For this comparison I took 9 crystals of space group P-3m1 and calculated their minimum direct gap, volume per atom and maximum zone-centre phonon frequency without LO shift with LDA, using CP2K.

```
crystal    minimum direct gap (eV)  volume per atom (Å³)  max. phonon at Γ, no LO shift (cm⁻¹)
In2SeS                        0.45                  26.8                                282.61
Y2Ge2Te5                      0.88                  29.3                                196.93
GaInCu2O4                     1.07                  12.1                                743.91
Y2S3                          1.81                  21.8                                322.82
Sc2GaN3                       1.92                  10.3                                665.81
Sc2InN3                       2.04                  11.4                                630.43
SiH                           2.11                  15.1                               2176.18
Al2SeS                        2.25                  22.4                                481.22
AlGaCu2O4                     2.30                  10.2                                798.97
```

I see a general tendency for the maximum zone-centre phonon frequency without LO shift to be lower when the volume per atom is larger. It is a tendency, not a law. The rule does not hold for SiH compared with Sc2GaN3. Its volume per atom is larger (15.1 Å³ versus 10.3 Å³), but its maximum zone-centre phonon frequency without LO shift is higher (2176.18 cm⁻¹ versus 665.81 cm⁻¹). Of all the crystals in the table, SiH has the highest maximum zone-centre phonon frequency without LO shift, 2176.18 cm⁻¹. The lowest maximum zone-centre phonon frequency without LO shift, 196.93 cm⁻¹, belongs to Y2Ge2Te5. The 3 crystals that contain sulfur average 362.22 cm⁻¹ in maximum zone-centre phonon frequency without LO shift. The remaining ones average 868.70 cm⁻¹.